Table of minimum direct gap, density and volume per atom for crystals that contain silicon

We calculate the minimum direct gap, density and volume per atom of 9 crystals that contain silicon with AM05, using SIESTA, and collect the results in the table below.

| crystal | minimum direct gap (eV) | density (g/cm³) | volume per atom (Å³) |
|---|---|---|---|
| Ag4SiGeS6 (P1) | 0.75 | 4.7 | 21.3 |
| VCoSi (half-Heusler) | 1.04 | 5.9 | 12.9 |
| Si4Ge5Sn (I-4) | 1.04 | 4.3 | 23.0 |
| LiGaSi (half-Heusler) | 1.33 | 3.4 | 16.9 |
| TiPtSi (half-Heusler) | 1.76 | 9.0 | 16.6 |
| SnSiO4 (Pnc2) | 2.13 | 5.9 | 9.9 |
| Hf2SiGeO8 (P-4m2) | 4.93 | 3.3 | 24.3 |
| Y2Si2O7 (C2/m) | 4.96 | 4.0 | 13.0 |
| Zr2SiGeO8 (P-4m2) | 5.03 | 2.3 | 24.7 |

In general, a higher density goes with a smaller volume per atom in this table. The tendency breaks for Ag4SiGeS6 and Y2Si2O7. With 4.7 g/cm³ against 4.0 g/cm³, the density of Ag4SiGeS6 is higher, yet its volume per atom (21.3 Å³) is larger than that of Y2Si2O7 (13.0 Å³). Although Ag4SiGeS6 has the larger volume per atom, it is the denser of the two, because its atoms are heavier on average: 60 u against 31 u for Y2Si2O7. The trend also fails for Si4Ge5Sn and LiGaSi. Here Si4Ge5Sn reaches a higher density than LiGaSi does (4.3 g/cm³ and 3.4 g/cm³), while the volume per atom of Si4Ge5Sn is larger than that of LiGaSi (23.0 Å³ and 16.9 Å³). Si4Ge5Sn is denser than LiGaSi even though its atoms take up more room. The reason is the mean atomic mass, which is 59 u for Si4Ge5Sn and 35 u for LiGaSi. If you average the density over the 4 crystals that contain germanium, you get 3.6 g/cm³. For the remaining crystals you get 5.6 g/cm³. Whether all of these crystals can be made is a question these calculations do not answer. Some exist only on paper.